Calculated maximum zone-centre phonon frequency without LO shift, volume per atom and effective electron mass of crystals of space group Pmm2

For this part of the work we calculated the maximum zone-centre phonon frequency without LO shift, volume per atom and effective electron mass of 9 crystals of space group Pmm2, using PBEsol as implemented in VASP, and the results are collected in the table below.

| crystal | max. phonon at Γ, no LO shift (cm⁻¹) | volume per atom (Å³) | electron mass (mₑ) |
|---|---|---|---|
| Ba2TaBiO6 | 775.00 | 17.37 | 1.13 |
| CaSn2PbO6 | 755.21 | 13.51 | 0.27 |
| SrSn2PbO6 | 735.13 | 13.63 | 0.25 |
| BaSn2PbO6 | 682.48 | 13.96 | 0.23 |
| Mg3ZnSeS3 | 353.83 | 22.47 | 0.22 |
| CaMgAsI | 336.02 | 35.75 | 0.20 |
| Mg2Cd4Te5Se | 281.84 | 32.88 | 0.10 |
| MgCdTeSe | 263.71 | 30.37 | 0.12 |
| KNaAgI3 | 192.47 | 38.01 | 0.27 |

The highest maximum zone-centre phonon frequency without LO shift in the table belongs to Ba2TaBiO6 (775.00 cm⁻¹), and the lowest to KNaAgI3 (192.47 cm⁻¹). In most cases, the crystals whose volume per atom is larger are those whose maximum zone-centre phonon frequency without LO shift is lower. This tendency does not hold everywhere. Ba2TaBiO6 has a larger volume per atom than SrSn2PbO6 (17.37 Å³ against 13.63 Å³), yet its maximum zone-centre phonon frequency without LO shift of 775.00 cm⁻¹ is higher than the 735.13 cm⁻¹ of SrSn2PbO6. The mean maximum zone-centre phonon frequency without LO shift of the 4 crystals that contain oxygen is 736.96 cm⁻¹. The crystals that remain have a mean maximum zone-centre phonon frequency without LO shift of 285.57 cm⁻¹. The values CaSn2PbO6 755.21 cm⁻¹, SrSn2PbO6 735.13 cm⁻¹, BaSn2PbO6 682.48 cm⁻¹ show the maximum zone-centre phonon frequency without LO shift falling with every step down the group of the one element that changes.